Electron affinity, ionisation energy and band gap across films that contain oxygen

The table below lists the electron affinity, ionisation energy and band gap of 14 films that contain oxygen, all calculated with PBE in CP2K. The geometries used here come from an earlier relaxation with r2SCAN.

| crystal | crystal structure | film | electron affinity (eV) | ionisation energy (eV) | band gap (eV) |
|---|---|---|---|---|---|
| NaHO(010) | P2_1/m | 5.1 Å | 1.65 | 4.07 | 2.417 |
| KSrCO3F(11-20) | P-6m2 | 10.5 Å | 1.75 | 5.37 | 3.622 |
| Y2O3(010) | Pccn | 18.2 Å | 1.79 | 3.92 | 2.126 |
| LuYO3(11-20) | P3m1 | 3.6 Å | 1.90 | 4.65 | 2.751 |
| HfO2(100) | C2/m | 18.9 Å | 2.14 | 5.64 | 3.500 |
| NbAlO4(010) | Pbcn | 5.6 Å | 3.56 | 7.44 | 3.884 |
| LuGaO3(11-20) | R3c | 5.4 Å | 3.63 | 6.33 | 2.696 |
| MgTiO3(001) | C2/m | 6.4 Å | 3.82 | 6.89 | 3.072 |
| Ag4WO4(001) | I4/mmm | 9.7 Å | 3.83 | 5.30 | 1.467 |
| SiO2(110) | I-42d | 8.8 Å | 4.03 | 8.16 | 4.129 |
| NbSi2BiO8(100) | I-4m2 | 6.8 Å | 4.57 | 6.82 | 2.247 |
| In2O3(0001) | R-3c | 7.3 Å | 5.00 | 6.59 | 1.585 |
| SnO2(0001) | P3_221 | 10.4 Å | 5.33 | 7.24 | 1.916 |
| GeSnO4(001) | I4_1/a | 8.0 Å | 6.41 | 7.75 | 1.339 |

On the whole, crystals with a larger electron affinity also have a higher ionisation energy. The tendency is not without exceptions. Compare In2O3(0001) and NbAlO4(010). Although In2O3(0001) has the larger electron affinity (5.00 eV, with 3.56 eV for NbAlO4(010)), its ionisation energy is lower, at 6.59 eV against 7.44 eV. Likewise for SnO2(0001) and SiO2(110), where SnO2(0001) has the larger electron affinity of the two at 5.33 eV (against 4.03 eV for SiO2(110)) but an ionisation energy of 7.24 eV, which is lower than the 8.16 eV found for SiO2(110).